## Table of Debye temperature and lattice parameter a: crystals of space group P-4m2

For 13 crystals of space group P-4m2, the Debye temperature and lattice parameter a given here were computed at the PBEsol level using SIESTA. The mean atomic mass given in the table is derived from the composition alone.

```
crystal  elastic Debye temperature (K)  a (Å)  mean atomic mass (u)
AlInAs2                            295   4.17                  72.9
GaBP2                              618   3.49                  35.6
Si3Sn                              411   4.04                  50.7
AgInTe2                            154   4.55                 119.5
Ge3Sn                              287   4.20                  84.1
AlInBi2                            166   4.65                 139.9
In2SbAs                            211   4.49                 106.6
MgZnO2                             419   3.26                  30.4
B2SbAs                             545   3.56                  54.6
SiGe2Pb                            248   4.17                  95.1
ScInN2                             391   3.51                  46.9
YGaN2                              330   3.48                  46.7
AlInP2                             375   4.03                  50.9
```

There is a general tendency for the Debye temperature to decrease as the mean atomic mass increases, with some departures from it. A case that does not fit is the comparison of B2SbAs (mean atomic mass 54.6 u, Debye temperature 545 K) with YGaN2 (mean atomic mass 46.7 u, Debye temperature 330 K), where the higher mean atomic mass is accompanied by a higher Debye temperature.